Table of shear modulus and elastic constant C12 for crystals of space group R-3m

I calculated the shear modulus and elastic constant C12 of 12 crystals of space group R-3m with PET-OMAD-S in UPET, and the table below lists the results.

| crystal | shear modulus (GPa) | C12 (GPa) |
|---|---|---|
| K3Cu3Sb2 | 10 | 14.0 |
| AlInBi2 | 16 | 27.6 |
| ZnSnTe2 | 19 | 36.7 |
| In2SbP | 23 | 42.5 |
| MgPb3S4 | 26 | 36.0 |
| PdIrO2 | 49 | 132.4 |
| Al4SiC2 | 57 | 91.4 |
| V2AlC | 74 | 93.1 |
| NiCu | 76 | 136.8 |
| Y2ScAlN4 | 107 | 122.3 |
| Nb3Ru2N5 | 120 | 229.2 |
| TaNbCN | 152 | 185.0 |

Crystals with a higher shear modulus mostly have a higher elastic constant C12 as well, though not in every case. I note V2AlC as an exception. Against PdIrO2, it has the higher shear modulus (74 GPa against 49 GPa), while its elastic constant C12 is lower (93.1 GPa against 132.4 GPa). Nb3Ru2N5 has the highest elastic constant C12 in the table (229.2 GPa), and K3Cu3Sb2 has the lowest elastic constant C12 (14.0 GPa). I split the table: the 3 crystals that contain nitrogen average 178.8 GPa in elastic constant C12, the remaining ones 67.8 GPa.